For 9 crystals of space group P4/nmm, we calculated the band gaps with PBE, using FLEUR MaX-R8.1, and the results are collected in the table below. Before these calculations, the structures had been relaxed with PBE+D3(BJ). No calculation is needed for the mean atomic mass, which follows from the formula of each crystal.

```
crystal  band gap (eV)  mean atomic mass (u)
SnO               0.00                  67.4
HfSiTe            0.00                 111.4
HfSiS             0.00                  79.5
SnPbO2            0.55                  89.5
ZnSe              1.55                  72.2
BiIO              1.61                 117.3
BiClO             2.65                  86.8
LaIO              3.17                  93.9
YIO               3.42                  77.3
```

No clear connection between the band gap and the mean atomic mass emerges from these values. The 3 crystals that contain iodine have a mean band gap of 2.73 eV, while the others average 0.79 eV.